Calculated minimum direct gaps of crystals of space group Cm

The 11 crystals of space group Cm in the table were treated with LAK in VASP 6.6.1, and their minimum direct gaps are given as calculated. All structures were first relaxed with r2SCAN and then used for these calculations. The mean atomic mass requires no calculation, since the formula alone fixes it.

| crystal | minimum direct gap (eV) | mean atomic mass (u) |
|---|---|---|
| In3SbAsP | 0.471 | 95.35 |
| Zn2CdHgS4 | 1.634 | 71.50 |
| In2AsP | 1.002 | 83.88 |
| Ga5InP6 | 2.191 | 54.11 |
| ZnBeHgTe3 | 1.453 | 109.63 |
| NbVO5 | 2.359 | 31.98 |
| AlGa2BSb4 | 0.436 | 83.03 |
| ZrTi2Pb3O9 | 3.175 | 63.50 |
| AlGa2BAs4 | 1.178 | 59.62 |
| B6AsN5 | 1.728 | 17.48 |
| AlGa2BP4 | 1.687 | 37.64 |

Crystals with a larger minimum direct gap tend to have a lower mean atomic mass. ZnBeHgTe3 is an exception: its minimum direct gap is larger than that of AlGa2BSb4 (1.453 eV against 0.436 eV), yet its mean atomic mass is higher (109.63 u against 83.03 u).